**Computed net spin moments per atom: crystals that contain iridium**

For this exercise we took 15 crystals that contain iridium and calculated their net spin moments per atom with PBE+U, using VASP 6.6.1. The results are in the table. Note for beginners: the mean atomic mass was obtained from the chemical formula alone, not from the calculations.

| crystal | structure | net moment per atom (μB) | mean atomic mass (u) |
|---|---|---|---|
| CrIr3O6 | Cmmm | 0.000 | 72.5 |
| Sr4NiIrO8 | Cmmm | 0.000 | 52.1 |
| Gd4Ga12Ir | Im-3m | 0.000 | 97.5 |
| Li5Fe2Ir2O10 | C2 | 0.009 | 36.4 |
| Sr3V2IrO9 | C2/c | 0.067 | 46.7 |
| Sr4MnIrO8 | P4/mmm | 0.269 | 51.8 |
| V2Ir2O7 | Fd-3m | 0.325 | 54.4 |
| Ca3MnIrO6 | R-3c | 0.364 | 42.1 |
| GdGa7Ir3 | R-3c | 0.661 | 111.1 |
| EuIr4P4 | P4_2/nmc | 0.786 | 116.1 |
| Gd2NiIr5C2 | P4/mbm | 1.379 | 135.8 |
| EuIr2B2 | Fddd | 1.398 | 111.6 |
| EuIrAs | P2_13 | 2.336 | 139.7 |
| Gd4InIr | F-43m | 4.920 | 156.0 |
| Gd4IrSn | F-43m | 4.977 | 156.7 |

Averaged over the 7 crystals that contain oxygen, the net spin moment per atom was 0.148 μB. Averaged over the others, it was 2.057 μB. Next we compared the mean atomic mass with the net spin moment per atom. Crystals with a higher mean atomic mass mostly had a larger net spin moment per atom as well, though not in every case. Not all crystals followed this. Compared with Ca3MnIrO6, Gd4Ga12Ir had a higher mean atomic mass, 97.5 u against 42.1 u, and still a smaller net spin moment per atom, 0.000 μB against 0.364 μB.

Whether all of these crystals can be made was not something these calculations revealed. Some of them are found only on paper.